# Computed ionisation energy, mean nearest-neighbour distance, minimum direct gap and surface energy for films with (10-10) faces

Calculations with r2SCAN in VASP provided the ionisation energy, mean nearest-neighbour distance, minimum direct gap and surface energy of the 15 films with (10-10) faces listed here.

```json
[
  {"crystal": "AlN(10-10)", "crystal structure": "wurtzite", "film": "13.5 Å", "ionisation energy (eV)": 5.814, "mean nearest-neighbour distance (Å)": 1.8447, "minimum direct gap (eV)": 3.4, "surface energy (J/m²)": 2.4},
  {"crystal": "Al2GaB3N6(10-10)", "crystal structure": "P31m", "film": "4.3 Å", "ionisation energy (eV)": 5.163, "mean nearest-neighbour distance (Å)": 1.5750, "minimum direct gap (eV)": 2.5, "surface energy (J/m²)": 1.6},
  {"crystal": "ScAl2GaO6(10-10)", "crystal structure": "P-3m1", "film": "10.9 Å", "ionisation energy (eV)": 6.235, "mean nearest-neighbour distance (Å)": 1.8732, "minimum direct gap (eV)": 3.0, "surface energy (J/m²)": 1.4},
  {"crystal": "GaSiO3(10-10)", "crystal structure": "P-31m", "film": "8.1 Å", "ionisation energy (eV)": 7.743, "mean nearest-neighbour distance (Å)": 1.7321, "minimum direct gap (eV)": 3.8, "surface energy (J/m²)": 1.4},
  {"crystal": "InN(10-10)", "crystal structure": "wurtzite", "film": "6.1 Å", "ionisation energy (eV)": 5.266, "mean nearest-neighbour distance (Å)": 2.0722, "minimum direct gap (eV)": 0.8, "surface energy (J/m²)": 1.3},
  {"crystal": "SiO2(10-10)", "crystal structure": "R32", "film": "4.6 Å", "ionisation energy (eV)": 7.398, "mean nearest-neighbour distance (Å)": 1.6017, "minimum direct gap (eV)": 4.5, "surface energy (J/m²)": 1.2},
  {"crystal": "ZnO(10-10)", "crystal structure": "wurtzite", "film": "8.4 Å", "ionisation energy (eV)": 5.884, "mean nearest-neighbour distance (Å)": 1.9046, "minimum direct gap (eV)": 1.4, "surface energy (J/m²)": 1.1},
  {"crystal": "YAuO2(10-10)", "crystal structure": "P6_3/mmc", "film": "12.2 Å", "ionisation energy (eV)": 5.626, "mean nearest-neighbour distance (Å)": 2.0680, "minimum direct gap (eV)": 3.0, "surface energy (J/m²)": 0.8},
  {"crystal": "MgS(10-10)", "crystal structure": "wurtzite", "film": "13.9 Å", "ionisation energy (eV)": 6.585, "mean nearest-neighbour distance (Å)": 2.3990, "minimum direct gap (eV)": 3.9, "surface energy (J/m²)": 0.6},
  {"crystal": "NaLaTe2(10-10)", "crystal structure": "R-3m", "film": "4.0 Å", "ionisation energy (eV)": 4.649, "mean nearest-neighbour distance (Å)": 3.0218, "minimum direct gap (eV)": 1.0, "surface energy (J/m²)": 0.5},
  {"crystal": "GaSb(10-10)", "crystal structure": "wurtzite", "film": "14.9 Å", "ionisation energy (eV)": 4.621, "mean nearest-neighbour distance (Å)": 2.6317, "minimum direct gap (eV)": 0.8, "surface energy (J/m²)": 0.5},
  {"crystal": "InSb(10-10)", "crystal structure": "wurtzite", "film": "8.0 Å", "ionisation energy (eV)": 4.801, "mean nearest-neighbour distance (Å)": 2.7997, "minimum direct gap (eV)": 1.0, "surface energy (J/m²)": 0.4},
  {"crystal": "CdSe(10-10)", "crystal structure": "wurtzite", "film": "7.6 Å", "ionisation energy (eV)": 5.964, "mean nearest-neighbour distance (Å)": 2.5860, "minimum direct gap (eV)": 1.7, "surface energy (J/m²)": 0.3},
  {"crystal": "Cd3TeSe2(10-10)", "crystal structure": "P6_3mc", "film": "3.8 Å", "ionisation energy (eV)": 5.553, "mean nearest-neighbour distance (Å)": 2.6185, "minimum direct gap (eV)": 1.9, "surface energy (J/m²)": 0.3},
  {"crystal": "HgS(10-10)", "crystal structure": "wurtzite", "film": "14.4 Å", "ionisation energy (eV)": 5.742, "mean nearest-neighbour distance (Å)": 2.5170, "minimum direct gap (eV)": 0.5, "surface energy (J/m²)": 0.2}
]
```

As a tendency, the mean nearest-neighbour distance is smaller for the crystals with a higher surface energy. The tendency fails for NaLaTe2(10-10) and HgS(10-10). Although NaLaTe2(10-10) has the higher surface energy, 0.5 J/m² against 0.2 J/m², its mean nearest-neighbour distance of 3.0218 Å is larger than the 2.5170 Å of HgS(10-10).

The same holds for ScAl2GaO6(10-10) relative to SiO2(10-10): the surface energy is higher for ScAl2GaO6(10-10) (1.4 J/m² vs. 1.2 J/m²), whereas the mean nearest-neighbour distance is larger (1.8732 Å vs. 1.6017 Å). In this set, Al2GaB3N6(10-10) has the smallest mean nearest-neighbour distance, 1.5750 Å, and NaLaTe2(10-10) the largest, 3.0218 Å.